Computed values for films with (001) faces that contain gold: work function and surface energy

The table below lists the work function and surface energy of 9 films with (001) faces that contain gold, all calculated with PBEsol in VASP 6.6.1.

| crystal | crystal structure | film | work function (eV) | surface energy (J/m²) |
|---|---|---|---|---|
| Hf2Au(001) | I4/mmm | 11.6 Å | 4.124 | 2.92 |
| TiAu2(001) | I4/mmm | 12.7 Å | 5.234 | 1.96 |
| AuO2(001) | I4_1/amd | 9.5 Å | 6.486 | 1.50 |
| Au(001) | I4/mmm | 10.1 Å | 4.923 | 1.42 |
| Cu3Au2(001) | C2/m | 16.7 Å | 4.725 | 1.40 |
| Ag2Au3(001) | Immm | 21.5 Å | 4.297 | 1.17 |
| Cd2Au3(001) | C2/m | 14.2 Å | 4.469 | 0.94 |
| NiAuSn(001) | I4/mmm | 6.3 Å | 4.529 | 0.76 |
| AgAu2Sn(001) | Cmcm | 9.8 Å | 4.658 | 0.66 |

The surface energy does not follow the work function in any evident way here.